# Summary of density, mean nearest-neighbour distance and band gap for crystals that contain magnesium

For 13 crystals that contain magnesium we calculated the density, mean nearest-neighbour distance and band gap with rev-vdW-DF2 in VASP. The values are set out in the following table. The mean atomic mass column comes from the formula alone and involves no calculation.

| crystal | density (g/cm³) | mean nearest-neighbour distance (Å) | mean atomic mass (u) | band gap (eV) |
|---|---|---|---|---|
| MgC2 (rutile) | 2.11 | 1.55 | 16.11 | 2.52 |
| MgCuSn2H6 (Amm2) | 4.03 | 1.61 | 33.13 | 0.00 |
| MgSiF6 (P4/mmm) | 2.58 | 1.75 | 20.80 | 1.26 |
| MgTiO3 (R-3) | 3.86 | 1.91 | 24.03 | 3.53 |
| MgCu2O3 (P4mm) | 4.44 | 1.95 | 33.23 | 0.00 |
| MgCuO2 (Cm) | 4.49 | 1.97 | 29.96 | 0.00 |
| MgCuO2 (Amm2) | 4.77 | 2.02 | 29.96 | 0.00 |
| MgZnSnO3 (P4mm) | 4.34 | 2.05 | 42.73 | 0.26 |
| MgTl2C2 (P-3m1) | 8.94 | 2.39 | 91.42 | 0.00 |
| MgPbSe2 (P-6m2) | 4.85 | 2.67 | 97.36 | 0.00 |
| Mg2CdGeSe4 (Cm) | 5.22 | 2.71 | 68.69 | 0.00 |
| MgSnTeS (R3m) | 4.93 | 2.83 | 75.67 | 0.19 |
| MgGa3 (Cu3Au type) | 5.26 | 2.96 | 58.37 | 0.00 |

The data suggest that the mean nearest-neighbour distance is generally larger for crystals with a higher density. This does not hold for every pair. MgTl2C2 has the higher density (8.94 g/cm³ against 4.93 g/cm³ for MgSnTeS), yet its mean nearest-neighbour distance is smaller: 2.39 Å against 2.83 Å. MgGa3 shows the largest mean nearest-neighbour distance in the table, at 2.96 Å, whilst MgC2 shows the smallest, at 1.55 Å. A similar density does not guarantee a similar mean nearest-neighbour distance. MgCuO2 (Amm2) (4.77 g/cm³) and MgPbSe2 (4.85 g/cm³) have mean nearest-neighbour distances of 2.02 Å and 2.67 Å respectively.